## Crystals of three elements: band gap, effective electron mass and effective hole mass from calculation

Using PBE+D4 as implemented in CP2K 2026.2, we computed the band gap, effective electron mass and effective hole mass of 8 crystals of three elements, and the table shows them side by side.

```
crystal          band gap (eV)  electron mass (mₑ)  hole mass (mₑ)
BaMgSe2 (R-3m)           1.704               0.414           0.345
NaAgO (I4/mmm)           1.212               0.536           2.865
NaBiO2 (C2/c)            0.867               0.361           0.453
Al2SbAs (P-4m2)          0.833               0.151           0.197
In2SeS (P-3m1)           0.494               0.093           0.165
Cu2AuI3 (P3m1)           0.450               0.099           0.323
In2SeS (P-6m2)           0.370               0.086           0.141
Al2SbAs (P3m1)           0.337               0.108           0.233
```

As a rule, though not without exceptions, the effective electron mass is larger where the band gap is larger. The rule does not hold for every pair. In2SeS (P-3m1) has a larger band gap than Al2SbAs (P3m1) (0.494 eV against 0.337 eV), yet a smaller effective electron mass (0.093 mₑ against 0.108 mₑ).